This table gives calculated values of the density, net spin moment per atom and degree of spin polarisation near the Fermi level for 10 crystals of space group P2_1. The calculations were carried out with PBE in the unnamed plane-wave code.

| crystal | density (g/cm³) | net moment per atom (μB) | degree of spin polarisation (%) |
|---|---|---|---|
| InCo2Sb | 8.8 | 0.4 | 48.48 |
| MnFeGe2 | 8.1 | 0.8 | 63.61 |
| Mn2SiGe | 7.1 | 0.5 | 42.96 |
| CrAlCoSb | 7.1 | 0.7 | 46.34 |
| Mn2AlSb | 7.0 | 1.0 | 42.50 |
| MnCrAlSb | 6.9 | 0.8 | 2.81 |
| CrAlCuSb | 6.9 | 0.4 | 12.94 |
| Mn2AlAs | 6.6 | 1.0 | 25.61 |
| CrCoSi2 | 6.0 | 0.2 | 16.42 |
| Mn2AlP | 5.9 | 0.5 | 35.32 |

Among the crystals in the table, InCo2Sb has the highest density, at 8.8 g/cm³, and Mn2AlP the lowest, at 5.9 g/cm³. In general, the density is higher where the degree of spin polarisation near the Fermi level is higher, with some exceptions. The comparison of Mn2AlP with MnCrAlSb runs against this pattern. Although Mn2AlP has a higher degree of spin polarisation near the Fermi level (35.32 % versus 2.81 %), its density of 5.9 g/cm³ is lower than that of MnCrAlSb (6.9 g/cm³). The mean density is 6.7 g/cm³ among the 6 crystals that contain aluminium and 7.5 g/cm³ among those that do not. A clear trend appears in the series Mn2AlP 5.9 g/cm³, Mn2AlAs 6.6 g/cm³, Mn2AlSb 7.0 g/cm³. Here a single element moves down its group, and the density becomes larger each time. It should be kept in mind that such calculations do not establish whether each of these crystals can be synthesized. Some are known only as theoretical structures.